# Computed work function and density of states near the Fermi level of films with (010) faces

We calculated the work function and density of states near the Fermi level of 13 films with (010) faces with r2SCAN in VASP. The table gives the values. The calculations started from crystal structures that had been relaxed with PBEsol.

| crystal | crystal structure | film | work function (eV) | DOS within 0.2 eV of the Fermi level (states/eV per atom) |
|---|---|---|---|---|
| PtIr(010) | Pmmn | 9.6 Å | 5.7 | 1.424 |
| PdPtSi(010) | C2/m | 3.9 Å | 5.2 | 0.461 |
| Pt2Te3Se(010) | Cm | 8.0 Å | 5.0 | 0.573 |
| Fe3Co2(010) | Fmmm | 5.9 Å | 4.9 | 0.734 |
| NiPdSi2(010) | P2_1/m | 10.2 Å | 4.8 | 0.352 |
| Pd7Se2(010) | P2_1/c | 10.7 Å | 4.8 | 0.556 |
| PdPtSiGe(010) | P2_1/m | 7.2 Å | 4.8 | 0.403 |
| Ta3CN2(010) | Imm2 | 9.0 Å | 4.7 | 0.464 |
| GeSn2Pb3(010) | Imm2 | 7.0 Å | 4.6 | 0.550 |
| VNi2(010) | Immm | 3.5 Å | 4.6 | 1.893 |
| Ta2NbN3(010) | Amm2 | 4.4 Å | 4.2 | 0.888 |
| TiNbGe2(010) | Cmmm | 4.7 Å | 3.8 | 0.602 |
| ZrRuSi2(010) | Pmc2_1 | 7.1 Å | 2.9 | 0.696 |

The largest work function in the table was found for PtIr(010) (5.7 eV), the smallest work function for ZrRuSi2(010) (2.9 eV). Within this set, knowing the work function of a crystal said little about its density of states near the Fermi level. Averaged over the 4 crystals that contain platinum, the work function was 5.2 eV. For the other crystals, the mean was 4.4 eV.